**Computed density and volume per atom of crystals of space group P6_3/mmc that contain tungsten**

The density and volume per atom shown here were obtained from PBEsol calculations in VASP 6.6.1 for 10 crystals of space group P6_3/mmc that contain tungsten.

```
crystal  density (g/cm³)  volume per atom (Å³)
WMo3C4              10.5                 10.30
CuWN2               11.8                  9.71
WN2                 12.4                  9.44
WMo2N               12.5                 12.99
WMoN2               12.9                  9.92
TiW3C2              13.7                 12.56
ZrW3C2              13.9                 13.31
Hf9W4S              14.6                 19.35
Ru3W                14.6                 13.88
HfW3C2              15.8                 13.17
```

At the top end, the volume per atom of Hf9W4S was 19.35 Å³. At the bottom end was WN2, with a volume per atom of 9.44 Å³. Crystals with a larger volume per atom tended to have a higher density as well. An exception to this was WMo3C4: its volume per atom (10.30 Å³) was larger than that of WN2 (9.44 Å³), but its density (10.5 g/cm³) was lower than that of WN2 (12.4 g/cm³). Each density followed from the mean atomic mass divided by the volume per atom. Since the masses were in u and the volumes in Å³, the values were multiplied by 1.6605 to get g/cm³. With a volume per atom of 12.99 Å³, WMo2N was almost level with HfW3C2, which had 13.17 Å³. The density of the two, however, was 12.5 g/cm³ and 15.8 g/cm³, a clear difference. Along the series TiW3C2 12.56 Å³, ZrW3C2 13.31 Å³, HfW3C2 13.17 Å³, in which one element moved down its group, the volume per atom did not follow a single direction.